Point defects in crystals that contain oxygen: calculated distance to the site's neighbours and change in volume per atom

In what follows, 10 point defects in crystals that contain oxygen are compared by their distance to the site's neighbours and change in volume per atom, all calculated with MACE-MPA-0 in MACE.

\begin{tabular}{lrrrr}
\hline
crystal & crystal structure & defect & mean distance to neighbours (Å) & change in volume (\%) \\
\hline
Y2TaNbO8 & C2 & 6.25\% P & 2.407 & 9.81 \\
MgCdSiSnO6 & R3 & Sb-doped, cell of 40 atoms & 2.337 & 4.03 \\
ZnAl2O4 & spinel & S-doped, cell of 28 atoms & 2.229 & 3.71 \\
W3MoO12 & P4 & 8.33\% N & 1.786 & 2.37 \\
MgZnO2 & P3m1 & 11.1\% Ag & 2.276 & 1.78 \\
Mg3ZnO4 & C2/m & 12.5\% N & 2.127 & 1.20 \\
Li2Al3AgO6 & C2/m & Ga-doped, cell of 36 atoms & 2.018 & 0.91 \\
NiO & I4/mmm & 12.5\% Fe, +2.4\% biaxial strain in the (001) plane & 2.178 & 0.90 \\
RuWO5 & Amm2 & 10\% N, +0.75\% biaxial strain in the (100) plane & 1.880 & -0.20 \\
SiO2 & P3\_221 & H-doped, cell of 27 atoms & 1.634 & -2.12 \\
\hline
\end{tabular}

The change in volume per atom ranges from -2.12 % for H-doped SiO2 to 9.81 % for Y2TaNbO8 with 6.25% P. As a rule, the change in volume per atom tends to be larger where the distance to the site's neighbours is larger. One exception is NiO with 12.5% Fe: its distance to the site's neighbours is larger than that of W3MoO12 with 8.33% N (2.178 Å against 1.786 Å), yet its change in volume per atom, 0.90 %, is smaller than that of W3MoO12 with 8.33% N, 2.37 %.